**Table of maximum zone-centre phonon frequency without LO shift and mean nearest-neighbour distance for crystals that contain indium**

For 15 crystals that contain indium, the maximum zone-centre phonon frequency without LO shift and mean nearest-neighbour distance given below were calculated with PET-OMat-S using UPET.

```
crystal             max. phonon at Γ, no LO shift (cm⁻¹)  mean nearest-neighbour distance (Å)
InCo3NiCu3 (P-6m2)                                 273.1                                 2.52
VInC2 (R3m)                                        812.2                                 1.96
InAuPdBi (F-43m)                                    98.1                                 3.06
GaIn3Sb2AsP (Pmm2)                                 284.1                                 2.62
In12CuAg2Au (Pmm2)                                 153.5                                 2.82
CrInCoCu (P4mm)                                    216.1                                 2.57
In2FeCu4W (R-3m)                                   198.9                                 2.65
In2BSb2As (P3m1)                                   558.1                                 2.48
InCuPd (P-6m2)                                     205.5                                 2.63
Ga3InAs2N2 (P3m1)                                  559.9                                 2.19
La2In8Co (P4/mmm)                                  166.7                                 3.08
InNi2BiSb2 (R3m)                                   171.7                                 2.70
Al2GaInN4 (P-4m2)                                  744.5                                 1.96
Li2ScInI6 (Fm-3m)                                  186.2                                 3.22
Ti2InS3 (P-3m1)                                    358.9                                 2.61
```

InAuPdBi has the lowest maximum zone-centre phonon frequency without LO shift (98.1 cm⁻¹), and VInC2 the highest (812.2 cm⁻¹). In most cases the mean nearest-neighbour distance is smaller where the maximum zone-centre phonon frequency without LO shift is higher. Li2ScInI6 departs from this: its maximum zone-centre phonon frequency without LO shift is higher than that of In12CuAg2Au (186.2 cm⁻¹ against 153.5 cm⁻¹), yet its mean nearest-neighbour distance is larger (3.22 Å against 2.82 Å). A second deviation occurs between GaIn3Sb2AsP and CrInCoCu, where the higher maximum zone-centre phonon frequency without LO shift belongs to GaIn3Sb2AsP (284.1 cm⁻¹ against 216.1 cm⁻¹) but the mean nearest-neighbour distance of GaIn3Sb2AsP, 2.62 Å, is larger than that of CrInCoCu, 2.57 Å.